Calculated density and mean nearest-neighbour distance of crystals that contain niobium

For 10 crystals that contain niobium, the density and mean nearest-neighbour distance given here were calculated with HSE06, using the unnamed code. Unlike the other columns, the mean atomic mass is obtained from the formula alone and not from the calculations.

| crystal | structure | density (g/cm³) | mean nearest-neighbour distance (Å) | mean atomic mass (u) |
|---|---|---|---|---|
| Zr2Nb4C3 | P-3m1 | 7.361 | 2.212 | 66 |
| LiNbO2 | P6_3/mmc | 5.809 | 2.114 | 33 |
| Nb3Ni | Pm-3n | 8.682 | 2.601 | 84 |
| Nb4W5 | P-3m1 | 14.387 | 2.737 | 143 |
| Hf2Nb4C3 | C2/m | 9.666 | 2.184 | 85 |
| Ti2Nb4C3 | P-3m1 | 6.853 | 2.158 | 56 |
| NbAl3 | I4/mmm | 4.590 | 2.706 | 43 |
| Ta3NbSi2 | Fmm2 | 11.940 | 2.596 | 115 |
| Nb2Cu3O8 | P-1 | 5.542 | 1.895 | 39 |
| TaNbB2 | P4/mmm | 10.201 | 2.291 | 74 |

With 14.387 g/cm³, Nb4W5 shows the highest density of the set, while NbAl3, with 4.590 g/cm³, shows the lowest. The mean atomic mass and the density tend to increase together: where the mean atomic mass is higher, the density is mostly higher too. The tendency does not hold for NbAl3 and LiNbO2. With a mean atomic mass of 43 u, NbAl3 exceeds LiNbO2 (33 u) in this respect, but its density of 4.590 g/cm³ is lower than that of LiNbO2, which is 5.809 g/cm³. For NbAl3, the volume per atom is 15.723 Å³, while for LiNbO2 it is 9.423 Å³. This difference accounts for the lower density of NbAl3, despite its heavier atoms.